### Maximum atomic spin moment and maximum gap near the Fermi level for a set of point defects in crystals that contain oxygen

Below are 8 point defects in crystals that contain oxygen with their maximum atomic spin moment and maximum gap near the Fermi level, as calculated using VASP 6.6.1 with HSEsol. Prior to the calculations, each structure was relaxed with LDA.

| crystal | crystal structure | defect | max. spin moment of an atom (μB) | max. gap near the Fermi level (eV) |
|---|---|---|---|---|
| ScAlO3 | R-3 | Sc vacancy, cell of 39 atoms | 0.6 | 5.08 |
| SnSiO4 | P-42_1m | Si vacancy, cell of 23 atoms | 0.7 | 1.67 |
| Ta2O5 | Cmmm | 25% Zr | 0.3 | 2.74 |
| ZrPbBi2O6 | R3 | Pb-on-Bi antisite (site 2 of 2), cell of 30 atoms | 0.2 | 1.66 |
| ZrGeO4 | I-4m2 | Sc-doped, cell of 30 atoms | 0.2 | 4.36 |
| CdCu2O4 | I4_1/amd | Cd vacancy, cell of 27 atoms | 0.4 | 0.77 |
| Mg4CdCuO6 | P2/m | 16.7% N | 0.7 | 1.05 |
| La3YO6 | P3m1 | N-doped, cell of 30 atoms | 0.6 | 2.49 |

Across these crystals, maximum gap near the Fermi level shows no clear dependence on maximum atomic spin moment. The largest maximum gap near the Fermi level in the table belongs to the Sc vacancy in ScAlO3 (5.08 eV), the smallest to the Cd vacancy in CdCu2O4 (0.77 eV).